Calculated distance to the site's neighbours, maximum gap near the Fermi level, change in volume per atom and maximum atomic spin moment of point defects in crystals that contain silicon

For 9 point defects in crystals that contain silicon, we calculated the distance to the site's neighbours, maximum gap near the Fermi level, change in volume per atom and maximum atomic spin moment with r2SCAN, using the unnamed code. The results are collected in the table below.

| crystal | crystal structure | defect | mean distance to neighbours (Å) | max. gap near the Fermi level (eV) | change in volume (%) | max. spin moment of an atom (μB) |
|---|---|---|---|---|---|---|
| SiO2 | P4_12_12 | 6.25% C | 1.81 | 3.1 | 4.2 | 1.05 |
| MgZnSi2N4 | Pc | C-doped, cell of 32 atoms | 1.82 | 2.6 | 1.1 | 0.37 |
| CaSiO3 | cubic perovskite | Bi-doped, cell of 40 atoms | 2.04 | 3.4 | 9.1 | 0.21 |
| HfSiO4 | I4_1/amd | Ba-doped, cell of 48 atoms | 2.48 | 5.3 | 4.3 | 0.18 |
| MgSiO3 | Cmcm | 8.33% Bi | 2.14 | 2.9 | 5.2 | 0.18 |
| SnSiO4 | I-4 | Bi-doped, cell of 30 atoms | 2.09 | 2.0 | 6.4 | 0.17 |
| SiSn6O8 | F-43m | 16.7% Bi | 2.19 | 0.3 | -2.0 | 0.14 |
| ZnAg2SiTe4 | I-4 | Bi-doped, cell of 40 atoms | 2.95 | 0.8 | 2.4 | 0.11 |
| Si5GeN8 | I-4 | 10% In | 2.09 | 3.3 | 4.6 | 0.09 |

As a rule, though not a strict one, the maximum atomic spin moment decreases as the distance to the site's neighbours increases. The trend does not hold for Ba-doped HfSiO4 and Si5GeN8 with 10% In. Although the distance to the site's neighbours of Ba-doped HfSiO4 is larger (2.48 Å versus 2.09 Å), its maximum atomic spin moment (0.18 μB) is larger than that of Si5GeN8 with 10% In (0.09 μB). SiO2 with 6.25% C and C-doped MgZnSi2N4 have almost the same distance to the site's neighbours (1.81 Å and 1.82 Å) but a clearly different maximum atomic spin moment: 1.05 μB against 0.37 μB. The maximum atomic spin moment ranges from 0.09 μB for Si5GeN8 with 10% In to 1.05 μB for SiO2 with 6.25% C.